The table below lists the maximum atomic spin moment, volume per atom and band gap of 7 crystals that contain magnesium. All values were calculated with LDA in the unnamed plane-wave code.

| crystal | structure | max. spin moment of an atom (μB) | volume per atom (Å³) | band gap (eV) |
|---|---|---|---|---|
| EuMg2Cu9 | P6_3/mmc | 6.6 | 13.68 | 0.0 |
| Mg14FeCuO16 | P4/mmm | 3.5 | 9.03 | 0.0 |
| Sr3MgFe2O6 | P4/mmm | 2.2 | 12.50 | 0.0 |
| PrMg2Cu9 | P6_3/mmc | 1.9 | 13.64 | 0.0 |
| MgNiS2 | Fd-3m | 0.5 | 14.58 | 0.0 |
| Sr3MgIrO6 | R-3c | 0.3 | 12.85 | 0.0 |
| Sr6MgCdIr2O12 | R32 | 0.3 | 13.18 | 0.0 |

In this table, the volume per atom and the maximum atomic spin moment show no clear relation to each other. The largest volume per atom in the table belongs to MgNiS2 (14.58 Å³), and the smallest to Mg14FeCuO16 (9.03 Å³). For EuMg2Cu9 the volume per atom is 13.68 Å³, and for PrMg2Cu9 it is 13.64 Å³, which is almost the same. The maximum atomic spin moment, on the other hand, is 6.6 μB for EuMg2Cu9 and 1.9 μB for PrMg2Cu9.